The table lists the change in volume per atom and distance to the site's neighbours of 13 gallium-doped crystals, calculated with PET-OMat-S in UPET.

| crystal | crystal structure | defect | change in volume (%) | mean distance to neighbours (Å) |
|---|---|---|---|---|
| Sn3N4 | Fd-3m | Ga-doped, cell of 28 atoms | −1.35 | 2.0507 |
| CaSnO3 | R-3 | Ga-doped, cell of 40 atoms | −0.92 | 2.0709 |
| HgCdSe2 | P-4m2 | Ga-doped, +0.5% biaxial strain in the (001) plane, cell of 32 atoms | −0.81 | 2.4972 |
| CoAs | Pnma | Ga-doped, cell of 32 atoms | −0.19 | 2.4736 |
| Al5Mo | R-3c | Ga-doped, cell of 48 atoms | 0.07 | 2.8068 |
| AlPO4 | I-4 | Ga-doped, −1% biaxial strain in the (001) plane, cell of 48 atoms | 0.08 | 1.8409 |
| HfSnS4 | I-4 | Ga-doped, cell of 30 atoms | 0.13 | 2.3087 |
| Al5CoAg2 | P-3m1 | Ga-doped, cell of 32 atoms | 0.34 | 2.8792 |
| Si4Sn | R-3m | Ga-doped, cell of 30 atoms | 0.51 | 2.5113 |
| MgZn5O6 | Cm | Ga-doped, cell of 36 atoms | 0.59 | 1.9068 |
| FeSi | CsCl type | Ga-doped, cell of 32 atoms | 0.80 | 2.4358 |
| Ni3S4 | Fd-3m | Ga-doped, cell of 28 atoms | 2.07 | 2.4089 |
| Mg2SiGeN4 | Pc | Ga-doped, cell of 32 atoms | 2.31 | 1.9383 |

Of all crystals in the table, Ga-doped Mg2SiGeN4 has the largest change in volume per atom, at 2.31 %. Ga-doped Sn3N4 has the smallest, at −1.35 %. The values show no clear connection between change in volume per atom and distance to the site's neighbours. The 3 crystals that contain silicon have a mean change in volume per atom of 1.21 %. For the others, the mean is 0.00 %.